# Calculated elastic constant C11 and mean nearest-neighbour distance of crystals of three elements

The table holds calculated elastic constant C11 and mean nearest-neighbour distance of 10 crystals of three elements. Method: PBE. Program: VASP 6.6.1.

| crystal | structure | C11 (GPa) | mean nearest-neighbour distance (Å) |
|---|---|---|---|
| La2ZnAu | P4/mmm | 79 | 3.27 |
| KYS2 | R-3m | 91 | 2.88 |
| Li5InP | P4/mmm | 63 | 2.62 |
| CdHgS2 | R3m | 81 | 2.58 |
| PtIrMo6 | Pm-3 | 492 | 2.56 |
| Al4Ni3Rh | Im-3m | 192 | 2.54 |
| ZrNbC2 | P4/mmm | 495 | 2.29 |
| Zn5TeC2 | P-62m | 102 | 2.12 |
| YFeO3 | cubic perovskite | 269 | 2.04 |
| YAsO4 | I4_1/amd | 212 | 1.82 |

La2ZnAu has the largest mean nearest-neighbour distance in the table, 3.27 Å. The smallest mean nearest-neighbour distance belongs to YAsO4, with 1.82 Å. Sorted by elastic constant C11, the crystals show a mostly falling mean nearest-neighbour distance. A crystal with a higher elastic constant C11 usually has a smaller mean nearest-neighbour distance. PtIrMo6 does not follow this. Its elastic constant C11 is higher than that of Zn5TeC2, 492 GPa against 102 GPa. Yet its mean nearest-neighbour distance is larger: 2.56 Å against 2.12 Å.